This table gives bulk modulus and lattice parameter a for 6 crystals of the CsCl type. The values are not measured. They were calculated with r2SCAN+D3(BJ), using GPAW. The mean atomic mass follows from the chemical formula alone, so it is not a calculated result.

```
crystal  bulk modulus (GPa)  mean atomic mass (u)  a (Å)
CsI                   13.35                129.91  4.568
CsCl                  20.17                 84.18  4.099
LiPb                  38.43                107.07  3.508
LiMg                  27.55                 15.62  3.400
LiIn                  38.67                 60.88  3.336
LiHg                  39.37                103.77  3.276
```

In general, the bulk modulus is lower where the lattice parameter a is larger, although there are exceptions. LiPb and LiMg do not follow this tendency. LiPb has the larger lattice parameter a (3.508 Å against 3.400 Å), but its bulk modulus is higher (38.43 GPa against 27.55 GPa). LiHg has the highest bulk modulus, 39.37 GPa. CsI has the lowest, 13.35 GPa.